We calculated the volume per atom, lattice parameter b and minimum direct gap of 12 crystals of space group Pm that contain nitrogen with LDA, running the calculations in CP2K. The table gathers the results.

| crystal | volume per atom (Å³) | b (Å) | minimum direct gap (eV) |
|---|---|---|---|
| Y2GaInN4 | 15.180 | 3.5907 | 0.83 |
| ScIn3N4 | 14.892 | 3.5090 | 0.80 |
| Y2GaAsN4 | 14.707 | 3.5385 | 0.89 |
| MgGaInSnN4 | 13.350 | 3.3363 | 0.69 |
| MgScGaSnN4 | 13.034 | 3.3394 | 1.44 |
| Sc2GaAsN4 | 12.781 | 3.1437 | 1.26 |
| AlGa4In3N8 | 12.530 | 3.2746 | 0.86 |
| Y2GaBN4 | 11.415 | 3.2456 | 1.79 |
| AlGa5N6 | 11.046 | 3.1505 | 2.16 |
| GaAlN2 | 10.691 | 3.1231 | 3.12 |
| Al2GaBN4 | 9.255 | 2.9700 | 3.98 |
| AlBN2 | 9.060 | 2.7594 | 3.27 |

Sort the rows by volume per atom and the lattice parameter b mostly climbs along with it, so a larger volume per atom usually means a larger lattice parameter b. Sc2GaAsN4 and Y2GaBN4 run against this tendency. Sc2GaAsN4 has the larger volume per atom of the two (12.781 Å³ and 11.415 Å³), while its lattice parameter b is smaller (3.1437 Å and 3.2456 Å). Group the crystals by whether they contain boron. The 3 that do have a mean volume per atom of 9.910 Å³, the others one of 13.135 Å³. Scanning the volume per atom column, you will find the largest value for Y2GaInN4, at 15.180 Å³, and the smallest for AlBN2, at 9.060 Å³.